The following values of the minimum direct gap, electron affinity and mean nearest-neighbour distance refer to 10 films with (010) faces and were obtained from PBEsol calculations performed with GPAW 26.7.0.

| crystal | crystal structure | film | minimum direct gap (eV) | electron affinity (eV) | mean nearest-neighbour distance (Å) |
|---|---|---|---|---|---|
| AlB2N3(010) | Cc | 12.1 Å | 2.52 | 2.896 | 1.511 |
| SiO2(010) | Cc | 4.4 Å | 5.45 | 2.878 | 1.639 |
| Au2S3(010) | Fdd2 | 3.5 Å | 1.93 | 3.830 | 2.193 |
| GeSe2(010) | Fdd2 | 21.6 Å | 1.39 | 4.483 | 2.379 |
| GaAlAs2(010) | Pmc2_1 | 20.8 Å | 1.12 | 3.977 | 2.444 |
| AlGa2As3(010) | Cm | 12.1 Å | 1.15 | 4.192 | 2.450 |
| Cd3Se2S(010) | Imm2 | 19.1 Å | 1.02 | 4.721 | 2.544 |
| BaSrSn2S4(010) | – | 12 Å, Sr at the surface | 1.73 | 2.406 | 2.668 |
| BaSnS2(010) | P2_1/c | 18.1 Å | 1.76 | 2.051 | 2.687 |
| CsI3(010) | Pnma | 17.0 Å | 1.84 | 3.838 | 3.130 |

- With 4.721 eV, Cd3Se2S(010) shows the largest electron affinity of the set, while BaSnS2(010), with 2.051 eV, shows the smallest.
- In general, a larger minimum direct gap goes together with a smaller electron affinity in this set, although the relation is not strict.
- One departure from this pattern concerns AlB2N3(010) and BaSnS2(010). The minimum direct gap of AlB2N3(010) is larger (2.52 eV against 1.76 eV), while its electron affinity is larger (2.896 eV against 2.051 eV).